Summary of distance to the site's neighbours and change in volume per atom across point defects in crystals that contain arsenic

You'll find 11 point defects in crystals that contain arsenic listed below together with their distance to the site's neighbours and change in volume per atom, each calculated with LDA using GPAW 26.7.0.

\begin{tabular}{lrrrr}
\hline
crystal & crystal structure & defect & mean distance to neighbours (Å) & change in volume (\%) \\
\hline
SrPtAs & P6\_3/mmc & 25\% Ca & 3.1470 & -2.529 \\
Li2Mg2BiAs & P-4m2 & 25\% Sn & 2.7876 & -0.726 \\
GaAlAs2 & P3m1 & Pb-doped, cell of 48 atoms & 2.6813 & 1.826 \\
GaInAs2 & R3m & 25\% Sn, +0.8\% biaxial strain in the (0001) plane & 2.6492 & 0.603 \\
AlGaInAs3 & Pmm2 & Sn-doped, cell of 24 atoms & 2.6236 & 3.136 \\
AlGaSbAs & P3m1 & Se-doped, −2\% biaxial strain in the (0001) plane, cell of 36 atoms & 2.5161 & 0.035 \\
Ga6AsP5 & P3m1 & 20\% Ge & 2.4616 & 1.732 \\
Ga5SbAs4 & R3m & Ge-doped, cell of 30 atoms & 2.4087 & -0.536 \\
B2SbAs & R3m & Si-doped, cell of 28 atoms & 2.4003 & 3.141 \\
B3SbAs2 & Imm2 & Si-doped, cell of 30 atoms & 2.0352 & -0.525 \\
BAs & P6\_3/mmc & C-doped, cell of 48 atoms & 1.5452 & -0.256 \\
\hline
\end{tabular}

There is no obvious link between the distance to the site's neighbours and the change in volume per atom here. The 3 crystals that contain boron have a mean distance to the site's neighbours of 1.9936 Å, compared with 2.6594 Å for the rest.